Calculated net spin moments per atom for a set of crystals of three elements

The following table reports calculated values of the net spin moments per atom for 15 crystals of three elements, obtained at the PBEsol level in SIESTA. The column of mean atomic masses derives from the formulas and not from the calculations.

| crystal | structure | net moment per atom (μB) | mean atomic mass (u) |
|---|---|---|---|
| MnCuSb | I-4m2 | 0.00 | 80.1 |
| TiVO4 | I-4m2 | 0.16 | 27.1 |
| TiVO3 | R3c | 0.30 | 29.4 |
| Fe2NiS4 | spinel | 0.30 | 42.7 |
| NbV3O8 | P2/m | 0.33 | 31.1 |
| Ni2SiO4 | spinel | 0.57 | 29.9 |
| VFeO3 | R3c | 0.60 | 31.0 |
| CoNiPd2 | Pmm2 | 0.81 | 82.6 |
| Mn3Ge2Pb | P6/mmm | 0.96 | 86.2 |
| MnCoGe | P6_3/mmc | 0.96 | 62.2 |
| VMnSb2 | P-3m1 | 1.09 | 87.4 |
| Fe3Ni8Pt | Pmmm | 1.17 | 69.3 |
| Mn2ZnAl | P4/mmm | 1.28 | 50.6 |
| FeCo2Pt | Pmm2 | 1.58 | 92.2 |
| Mn2FePt | F-43m | 1.89 | 90.2 |

The net spin moment per atom spans the range from 0.00 μB for MnCuSb to 1.89 μB for Mn2FePt. The data suggest that the net spin moment per atom is generally larger in crystals whose mean atomic mass is higher. One pair that goes against it is MnCuSb and VFeO3. Although MnCuSb has the higher mean atomic mass, 80.1 u compared with 31.0 u, its net spin moment per atom of 0.00 μB is smaller than the 0.60 μB of VFeO3. The 3 crystals that contain platinum have a mean net spin moment per atom of 1.55 μB, compared with 0.61 μB for the remainder.